**Crystals that contain sulfur, with calculated density, shear modulus, static permittivity and band gap**

Calculations with PBEsol in the unnamed plane-wave code gave the density, shear modulus, static permittivity and band gap of 9 crystals that contain sulfur, which are collected in the table. Not all of these crystals are known to be obtainable. Such calculations cannot decide this, and some exist only in calculation.

```
crystal      structure  density (g/cm³)  shear modulus (GPa)  static relative permittivity  band gap (eV)
LiTaCu2S4        P-42m              4.1                15.08                           5.6            1.9
ThNaCuS3          Cmcm              5.2                18.18                          14.7            1.8
Li2H6SeSO10         P1              2.5                 9.05                           6.2            4.1
LiYS2            I-42d              2.7                 5.06                           7.4            2.8
Na4SeSO8          F222              2.9                21.09                           6.4            3.8
Zn3Be2SeS4       I-4m2              4.0                42.38                           8.5            2.7
Zn3BeSeS3          R3m              4.3                38.22                           8.9            2.4
Ba3SeS2          P-3m1              4.7                24.82                          14.5            1.9
LiAgB2S4           I-4              3.6                37.12                           8.9            1.9
```

A higher static permittivity mostly goes together with a higher density in this table. Compared with LiTaCu2S4, LiYS2 has a higher static permittivity, 7.4 against 5.6. Its density, however, is lower: 2.7 g/cm³ against 4.1 g/cm³. The static permittivity ranges from 5.6 for LiTaCu2S4 to 14.7 for ThNaCuS3. Of the crystals listed, 4 contain lithium. Their mean static permittivity is 7.0, while that of the others is 10.6.